## Table of elastic constant C33, Young's modulus and longitudinal speed of sound for crystals of four elements

Each row holds one of 9 crystals of four elements. The columns give the elastic constant C33, Young's modulus and longitudinal speed of sound, calculated with SevenNet-l3i5 in SevenNet.

```
crystal,structure,C33 (GPa),Young's modulus (GPa),longitudinal speed of sound (km/s)
Hf2NbMoN4,I-4m2,546,190.76,5.8
NbVCN,P3m1,543,277.24,8.1
ZrHfWN3,P3m1,373,197.64,5.8
BaSrHf2O6,P4/mmm,322,241.54,6.1
Y2ScAl2N5,R3m,285,114.67,7.0
Ba2NbInO6,P4/mmm,195,184.56,5.9
TiNbAl5Co,P4/mmm,171,85.26,6.0
Cu2HgSnSe4,I-4,66,43.63,3.5
Mg4Hg2TeSe5,P3m1,64,38.28,3.5
```

The elastic constant C33 mostly rises with the Young's modulus. Crystals with a higher Young's modulus usually show a higher elastic constant C33. Against the trend, the elastic constant C33 of BaSrHf2O6 is lower than that of Hf2NbMoN4, at 322 GPa against 546 GPa. This holds although the Young's modulus of BaSrHf2O6 is higher, at 241.54 GPa against 190.76 GPa. The highest Young's modulus in the table belongs to NbVCN, at 277.24 GPa. The lowest belongs to Mg4Hg2TeSe5, at 38.28 GPa. A mean Young's modulus of 209.98 GPa holds for the 3 crystals that contain hafnium. The remaining crystals give a mean of 123.94 GPa.